# Results for crystals that contain silicon: net spin moment per atom and formation energy

For this part of the work we calculated the net spin moment per atom and formation energy of 7 crystals that contain silicon, using PBEsol as implemented in VASP, and the results are collected in the table below. The column for mean atomic mass is derived from the formulas alone and required no calculation.

| crystal | structure | net moment per atom (μB) | mean atomic mass (u) | formation energy (eV/atom) |
|---|---|---|---|---|
| Co3NiSiPb | P3m1 | 0.336 | 78 | 0.04 |
| Co4SiGe | R-3m | 0.209 | 56 | −0.08 |
| Mn2Ni4HgSi | R-3m | 0.975 | 72 | −0.17 |
| Co5Pd3SiGe3 | P3m1 | 0.128 | 72 | −0.29 |
| EuSi3 | Cu3Au type | 0.000 | 59 | −0.30 |
| MnPt6Si | P4/mmm | 0.000 | 157 | −0.34 |
| Co8Si7Ge | Cm | 0.065 | 46 | −0.57 |

In most cases, the crystals whose net spin moment per atom is larger are also those whose formation energy is higher. This tendency does not hold everywhere. Co8Si7Ge has a larger net spin moment per atom than EuSi3 (0.065 μB against 0.000 μB), yet its formation energy of −0.57 eV/atom is lower than the −0.30 eV/atom of EuSi3. The highest formation energy in the table belongs to Co3NiSiPb (0.04 eV/atom), and the lowest to Co8Si7Ge (−0.57 eV/atom).